The substitution energy and density of states near the Fermi level in this table belong to 12 point defects in crystals that contain sulfur and result from calculations with PBEsol in VASP.

| crystal | crystal structure | defect | substitution energy (eV) | DOS within 0.4 eV of the Fermi level (states/eV per atom) |
|---|---|---|---|---|
| Ti2CuS4 | spinel | Al-doped, cell of 28 atoms | -0.80 | 0.5 |
| Al2CuS2O2 | Imma | Cl-doped, cell of 28 atoms | -0.66 | 0.3 |
| PdS | NiAs type | P-doped, +2% biaxial strain in the (0001) plane, cell of 36 atoms | -0.43 | 0.6 |
| Hg2TeS | R3m | I-doped, cell of 28 atoms | -0.42 | 0.1 |
| TaWS4 | – | Nb-doped, sheet, cell of 36 atoms | -0.06 | 0.4 |
| Zr2CS | P6_3/mmc | Hf-doped, cell of 32 atoms | 0.06 | 0.2 |
| MnCu2SnS4 | I-42m | Ni-doped, cell of 32 atoms | 0.21 | 0.3 |
| Cu3SbS4 | I-42m | As-doped, cell of 32 atoms | 0.21 | 0.3 |
| CuS | P4_2/mmc | Ag-doped, cell of 32 atoms | 0.33 | 0.4 |
| TaAgS3 | Cmcm | P-doped, cell of 30 atoms | 1.39 | 0.2 |
| ZrWCS | P-6m2 | Te-doped, cell of 32 atoms | 2.77 | 0.4 |
| Ti3SeS2 | Cm | Sn-doped, cell of 36 atoms | 4.56 | 0.4 |

In this table the density of states near the Fermi level does not follow the substitution energy in any clear way. The substitution energy is highest for Sn-doped Ti3SeS2, at 4.56 eV, and lowest for Al-doped Ti2CuS4, at -0.80 eV.

The defects here are neutral, and the pure elements serve as the reference for the exchanged atoms.